This section reports the band gaps of 10 crystals that contain oxygen. The values were calculated with VASP 6.6.1, using PW91. All structures were relaxed beforehand with PBE, and these geometries were kept for the present calculations. Unlike the other columns, the mean atomic mass is obtained directly from the composition.

```json
[
  {"crystal": "SrCaNb2O6 (P4/mmm)", "band gap (eV)": 0.0, "mean atomic mass (u)": 41.0},
  {"crystal": "La2MnAlO6 (P4/mmm)", "band gap (eV)": 0.0, "mean atomic mass (u)": 45.6},
  {"crystal": "RuWO4 (Cmmm)", "band gap (eV)": 0.0, "mean atomic mass (u)": 58.2},
  {"crystal": "Ca2TiCrO6 (P4/mmm)", "band gap (eV)": 0.0, "mean atomic mass (u)": 27.6},
  {"crystal": "ZnO (rock salt)", "band gap (eV)": 0.8, "mean atomic mass (u)": 40.7},
  {"crystal": "YAl2InO6 (R32)", "band gap (eV)": 2.2, "mean atomic mass (u)": 35.4},
  {"crystal": "PbSeO3 (P2_1/m)", "band gap (eV)": 2.8, "mean atomic mass (u)": 66.8},
  {"crystal": "GeO2 (P4_12_12)", "band gap (eV)": 3.1, "mean atomic mass (u)": 34.9},
  {"crystal": "ZrHf3O8 (Cmmm)", "band gap (eV)": 3.7, "mean atomic mass (u)": 62.9},
  {"crystal": "LiAlO2 (R-3m)", "band gap (eV)": 6.2, "mean atomic mass (u)": 16.5}
]
```

The band gaps and mean atomic masses in the table show no consistent connection.

Band gaps calculated with PW91 are usually smaller than measured ones.